**Films with (100) faces compared by minimum direct gap and ionisation energy**

The values of minimum direct gap and ionisation energy in this table are calculated, not measured. They come from optB88-vdW runs in CP2K 2026.2 for 8 films with (100) faces. All calculations start from structures that had been relaxed with r2SCAN.

<table>
<tr><th>crystal</th><th>crystal structure</th><th>film</th><th>minimum direct gap (eV)</th><th>ionisation energy (eV)</th></tr>
<tr><td>HfTiO4(100)</td><td>I-4m2</td><td>3.9 Å</td><td>4.00</td><td>7.498</td></tr>
<tr><td>HfO2(100)</td><td>P4_2/nmc</td><td>5.3 Å</td><td>2.67</td><td>5.159</td></tr>
<tr><td>ZrS2(100)</td><td>Pca2_1</td><td>6.4 Å</td><td>1.32</td><td>4.692</td></tr>
<tr><td>AlGa2SbAs2(100)</td><td>I-4m2</td><td>4.1 Å</td><td>1.06</td><td>5.017</td></tr>
<tr><td>Sc5InN6(100)</td><td>C2/m</td><td>9.6 Å</td><td>0.83</td><td>3.775</td></tr>
<tr><td>GaIn4Sb5(100)</td><td>I-4m2</td><td>9.3 Å</td><td>0.49</td><td>4.698</td></tr>
<tr><td>Ga5AsP3N(100)</td><td>Imm2</td><td>7.5 Å</td><td>0.45</td><td>5.147</td></tr>
<tr><td>RhP2(100)</td><td>P2_1/c</td><td>15.8 Å</td><td>0.33</td><td>5.429</td></tr>
</table>

The minimum direct gap and the ionisation energy show no clear relation in this table. The ionisation energy is highest for HfTiO4(100), with 7.498 eV. It is lowest for Sc5InN6(100), with 3.775 eV.